Crystals of space group P6_422: lattice parameter a, density and formation energy

Calculations with SevenNet-l3i5 in SevenNet were carried out for 7 crystals of space group P6_422. The table lists the resulting lattice parameter a, density and formation energy.

| crystal | a (Å) | density (g/cm³) | formation energy (eV/atom) |
|---|---|---|---|
| TiO2 | 5.76 | 2.2 | -3.0089 |
| SiO2 | 5.11 | 2.4 | -2.7890 |
| ZnTe | 4.34 | 6.0 | -0.3319 |
| GeO2 | 5.42 | 3.5 | -1.5565 |
| TaSi2 | 4.81 | 8.9 | -0.4729 |
| CO2 | 4.27 | 2.9 | -0.6007 |
| VSi2 | 4.57 | 4.6 | -0.4989 |

As a rule, where the formation energy was higher, the lattice parameter a was smaller. TaSi2 and CO2 went against this trend. TaSi2 had the higher formation energy of the two (-0.4729 eV/atom against -0.6007 eV/atom), yet its lattice parameter a was larger: 4.81 Å against 4.27 Å. For CO2 4.27 Å, SiO2 5.11 Å, GeO2 5.42 Å, with one element moving down its group, each step gave a higher lattice parameter a. The 4 crystals that contain oxygen had a mean lattice parameter a of 5.14 Å, the others one of 4.57 Å.